Tellurium-doped crystals: distance to the site's neighbours, maximum gap near the Fermi level and change in volume per atom

Below are 18 tellurium-doped crystals with their distance to the site's neighbours, maximum gap near the Fermi level and change in volume per atom, all calculated with r2SCAN+D3(BJ) using VASP.

```
crystal    crystal structure                      defect  mean distance to neighbours (Å)  max. gap near the Fermi level (eV)  change in volume (%)
HfSnSe3S                P3m1  Te-doped, cell of 24 atoms                           2.8660                                0.70                  3.42
HfS2               CdI2 type  Te-doped, cell of 27 atoms                           2.8531                                1.14                  3.35
SnS2               CdI2 type  Te-doped, cell of 27 atoms                           2.8489                                1.37                  3.17
Ga3InS4                 P3m1  Te-doped, cell of 32 atoms                           2.6006                                1.62                  3.16
ZrS2               CdI2 type  Te-doped, cell of 27 atoms                           2.8856                                0.92                  2.99
HfSeS                 P2_1/m  Te-doped, cell of 24 atoms                           2.8597                                0.91                  2.81
TiS3                  P2_1/m  Te-doped, cell of 32 atoms                           2.3688                                0.54                  2.23
Sn2SeS3                 P3m1  Te-doped, cell of 36 atoms                           2.8662                                1.00                  2.06
Mo2SeS3               P2_1/m  Te-doped, cell of 24 atoms                           2.6933                                0.85                  2.02
Hf2Se3S                   Pm  Te-doped, cell of 24 atoms                           2.8691                                0.74                  1.94
WSeS                    C2/m  Te-doped, cell of 24 atoms                           2.7069                                1.09                  1.84
HgSe                  P3_221  Te-doped, cell of 24 atoms                           2.6755                                1.01                  1.72
HfSnSe4                P-3m1  Te-doped, cell of 24 atoms                           2.8760                                0.47                  1.63
Ga3InSe4                P3m1  Te-doped, cell of 32 atoms                           2.6309                                1.08                  1.57
HfSn2SeS5               P3m1  Te-doped, cell of 36 atoms                           2.8393                                0.47                  1.35
MoSeS                  P-3m1  Te-doped, cell of 36 atoms                           2.6874                                0.58                  1.10
SbSI                    Pnma  Te-doped, cell of 24 atoms                           2.9958                                1.05                 -0.55
SbI3                     R-3  Te-doped, cell of 32 atoms                           2.9602                                1.77                 -0.82
```

The mean maximum gap near the Fermi level is 0.81 eV among the 11 crystals that contain selenium and 1.20 eV among the rest. Sorting by change in volume per atom does not sort the crystals by maximum gap near the Fermi level in any clear way.